## The distance to the site's neighbours, density of states near the Fermi level, substitution energy and maximum atomic spin moment of aluminium-doped crystals that contain cobalt

The table lists the distance to the site's neighbours, density of states near the Fermi level, substitution energy and maximum atomic spin moment of 7 aluminium-doped crystals that contain cobalt, calculated with r2SCAN in the unnamed code.

\begin{tabular}{lrrrrrr}
\hline
crystal & crystal structure & defect & mean distance to neighbours (Å) & DOS within 0.4 eV of the Fermi level (states/eV per atom) & substitution energy (eV) & max. spin moment of an atom (μB) \\
\hline
MnCo2Ge & Heusler & Al-doped, cell of 32 atoms & 2.4730 & 0.4 & -0.489 & 3.22 \\
Co & hcp & Al-doped, cell of 36 atoms & 2.5106 & 0.8 & -0.500 & 1.85 \\
GaFeCo2 & Heusler & Al-doped, cell of 32 atoms & 2.4505 & 0.5 & -0.564 & 2.97 \\
Fe2CoGe & F-43m & Al-doped, cell of 32 atoms & 2.4768 & 0.6 & -0.627 & 2.86 \\
FeCo2Ge & Heusler & Al-doped, cell of 32 atoms & 2.4780 & 0.2 & -1.039 & 3.12 \\
In4Co7Au & P2/m & Al-doped, cell of 24 atoms & 2.7412 & 0.7 & -1.436 & 2.21 \\
Co2B & I4/mcm & Al-doped, cell of 24 atoms & 2.2567 & 0.7 & 1.621 & 1.51 \\
\hline
\end{tabular}

Crystals with a higher density of states near the Fermi level tend to have a smaller maximum atomic spin moment. Al-doped MnCo2Ge departs from this trend: its density of states near the Fermi level of 0.4 states/eV per atom exceeds the 0.2 states/eV per atom of Al-doped FeCo2Ge, yet its maximum atomic spin moment of 3.22 μB is larger than the 3.12 μB of Al-doped FeCo2Ge. Averaged over the 3 crystals that contain germanium, the density of states near the Fermi level is 0.4 states/eV per atom. The remaining crystals average 0.7 states/eV per atom.

Only neutral defects are treated, with energies computed for exchange of atoms with the pure elements.